Computed values of elastic constant C12 and mean nearest-neighbour distance for crystals of space group Pm-3

Every value in the table below is a calculated one: UPET was used with PET-MAD-S 1.6 to obtain the elastic constant C12 and mean nearest-neighbour distance of 14 crystals of space group Pm-3.

| crystal | C12 (GPa) | mean nearest-neighbour distance (Å) |
|---|---|---|
| AlGaMo6 | 78.58 | 2.543 |
| Nb6AlPb | 89.29 | 2.639 |
| Ti6AuIr | 93.57 | 2.560 |
| IrMo7 | 113.65 | 2.545 |
| Nb6BiSb | 82.26 | 2.708 |
| Ta7Ir | 110.07 | 2.669 |
| Nb6AlAs | 84.84 | 2.655 |
| IrW7 | 147.42 | 2.573 |
| Nb6AlIn | 100.01 | 2.659 |
| Lu6InAu | 42.22 | 2.982 |
| AlMo6Ge | 85.76 | 2.536 |
| Lu6AuHg | 50.41 | 2.975 |
| AlMo6Sn | 93.36 | 2.527 |
| Al7Mo | 43.01 | 2.538 |

The mean nearest-neighbour distance ranges from 2.527 Å for AlMo6Sn up to 2.982 Å for Lu6InAu. The mean nearest-neighbour distance and the elastic constant C12 seem to vary independently in this set of crystals, with no clear pattern linking them. In mean nearest-neighbour distance, AlMo6Ge and Al7Mo hardly differ (2.536 Å and 2.538 Å). In elastic constant C12, on the other hand, they are clearly different (85.76 GPa and 43.01 GPa).